Calculated minimum direct gap and effective electron mass of crystals that contain strontium

Calculated with RPBE in SIESTA 5.4.2, the minimum direct gap and effective electron mass of 7 crystals that contain strontium are set out below. All crystal structures were relaxed beforehand with r2SCAN. Unlike the other values, the mean atomic mass is fixed by the formula and was not calculated.

```
crystal             minimum direct gap (eV)  mean atomic mass (u)  electron mass (mₑ)
Sr3Ti2O7 (I4/mmm)                       2.2                 39.22                 0.6
Sr3Hf2O7 (I4/mmm)                       3.9                 60.99                 0.5
BaSrHf2O6 (P4/mmm)                      4.0                 67.79                 0.5
Sr3Sn2O7 (I4/mmm)                       2.7                 51.02                 0.3
SrMg2AsP (P4mm)                         1.8                 48.43                 0.3
SrCd2AsP (P4mm)                         0.9                 83.67                 0.2
SrZn2AsP (P4mm)                         0.5                 64.86                 0.2
```

At 4.0 eV, the minimum direct gap of BaSrHf2O6 is the largest in the table. The minimum direct gap of SrZn2AsP, at 0.5 eV, is the smallest. Where the minimum direct gap is larger, the effective electron mass is generally larger too. Compare Sr3Hf2O7 with Sr3Ti2O7: the minimum direct gap is 3.9 eV for Sr3Hf2O7 and 2.2 eV for Sr3Ti2O7, so larger for Sr3Hf2O7, whereas the effective electron mass of Sr3Hf2O7, 0.5 mₑ, is smaller than that of Sr3Ti2O7, 0.6 mₑ.